Listed here are 11 crystals of two elements with their mean nearest-neighbour distance, minimum optical phonon frequency and maximum zone-centre phonon frequency without LO shift. The values were calculated with PW91, using SIESTA.

| crystal | structure | mean nearest-neighbour distance (Å) | min. optical phonon at Γ (cm⁻¹) | max. phonon at Γ, no LO shift (cm⁻¹) |
|---|---|---|---|---|
| TiO2 | P3_221 | 1.82 | −43.5 | 967.26 |
| ZrB2 | P6/mmm | 2.07 | 442.8 | 780.43 |
| HfO2 | rutile | 2.10 | 91.9 | 774.68 |
| ZrN | NiAs type | 2.31 | 172.8 | 622.60 |
| RuSi2 | fluorite | 2.47 | 225.7 | 242.68 |
| ZnPd | P4/mmm | 2.67 | 148.8 | 177.02 |
| Li2Sc | I4/mmm | 2.88 | 244.2 | 384.82 |
| LuAl2 | cubic Laves | 2.89 | 111.8 | 428.36 |
| Na3As | P6_3/mmc | 2.97 | −48.8 | 204.26 |
| Na3As | Fm-3m | 3.11 | 75.5 | 167.54 |
| Sr3In | Fm-3m | 3.71 | 58.0 | 115.16 |

The mean nearest-neighbour distance ranges from 1.82 Å for TiO2 to 3.71 Å for Sr3In. On the whole, the maximum zone-centre phonon frequency without LO shift is lower where the mean nearest-neighbour distance is larger. The tendency does not hold for LuAl2 and RuSi2. With a mean nearest-neighbour distance of 2.89 Å, LuAl2 exceeds RuSi2 (2.47 Å), while its maximum zone-centre phonon frequency without LO shift of 428.36 cm⁻¹ is higher than the 242.68 cm⁻¹ of RuSi2.

The phonon frequencies are tabulated with imaginary values shown as negative. A structure with a negative entry is not stable in this form.